## Crystals of three elements, minimum direct gap, density and volume per atom

Calculated values of the minimum direct gap, density and volume per atom follow for 11 crystals of three elements. The method is SCAN, and the program is VASP. Unlike the other columns, the mean atomic mass is fixed by the chemical formula.

| crystal | structure | mean atomic mass (u) | minimum direct gap (eV) | density (g/cm³) | volume per atom (Å³) |
|---|---|---|---|---|---|
| CsAlF4 | I-4m2 | 39.31 | 7.61 | 3.5 | 18.9 |
| Cs2SnCl6 | Fm-3m | 66.36 | 3.10 | 3.6 | 31.0 |
| Hf3TiO8 | P2/m | 59.28 | 2.81 | 8.3 | 11.8 |
| MgZnTe2 | P-4m2 | 86.22 | 1.97 | 4.6 | 30.9 |
| InAgS2 | R-3m | 71.70 | 0.38 | 6.0 | 19.8 |
| ZrHfSe4 | P-4m2 | 97.60 | 0.64 | 6.8 | 23.7 |
| NaNbN2 | R-3m | 35.98 | 1.42 | 5.0 | 12.0 |
| AlBN2 | P-4m2 | 16.45 | 3.59 | 3.4 | 8.0 |
| Cs3RbI4 | Im-3m | 123.97 | 4.14 | 4.4 | 47.3 |
| AlBN2 | P3m1 | 16.45 | 5.66 | 3.3 | 8.2 |
| Mg2TeSe | R3m | 63.80 | 2.32 | 3.6 | 29.6 |

The volume per atom and the mean atomic mass tend to rise together. An exception: Cs2SnCl6, with a larger volume per atom than ZrHfSe4 (31.0 Å³ against 23.7 Å³), has a mean atomic mass of 66.36 u, which is lower than the 97.60 u of ZrHfSe4. Mean volume per atom: 9.4 Å³ for the 3 crystals that contain nitrogen, 26.6 Å³ for the rest.